**Computed mean nearest-neighbour distance and surface energy across films with (11-20) faces**

This table covers 10 films with (11-20) faces. It shows mean nearest-neighbour distance and surface energy. Each value is a SevenNet-l3i5 result from SevenNet.

| crystal | crystal structure | film | mean nearest-neighbour distance (Å) | surface energy (J/m²) |
|---|---|---|---|---|
| LiGaTe2(11-20) | R3m | 19.8 Å | 2.6144 | 0.103 |
| AlGa2In2P5(11-20) | R3m | 4.0 Å | 2.3607 | 0.528 |
| Ga3As2P(11-20) | P3m1 | 7.9 Å | 2.4006 | 0.591 |
| MgAl2(11-20) | P-3m1 | 5.9 Å | 2.7793 | 0.634 |
| AlGaInP3(11-20) | P3m1 | 9.9 Å | 2.3870 | 0.646 |
| CaCuP(11-20) | P6_3/mmc | 4.0 Å | 2.4202 | 0.960 |
| Y2C(11-20) | R-3m | 5.3 Å | 2.3167 | 1.066 |
| Li2TaNbO6(11-20) | R-3 | 7.8 Å | 1.9201 | 1.067 |
| HfTiCN(11-20) | R3m | 7.8 Å | 2.0922 | 2.820 |
| ZrVWC2(11-20) | R3m | 6.2 Å | 2.0419 | 3.031 |

- Compare the two ends. MgAl2(11-20) shows the largest mean nearest-neighbour distance, 2.7793 Å. Li2TaNbO6(11-20) shows the smallest mean nearest-neighbour distance, 1.9201 Å.
- Look at surface energy and mean nearest-neighbour distance side by side. A higher surface energy usually comes with a smaller mean nearest-neighbour distance.
- One exception is CaCuP(11-20) compared with AlGa2In2P5(11-20). The surface energy of CaCuP(11-20) is higher (0.960 J/m² against 0.528 J/m²). Its mean nearest-neighbour distance, 2.4202 Å, is still larger than the 2.3607 Å of AlGa2In2P5(11-20).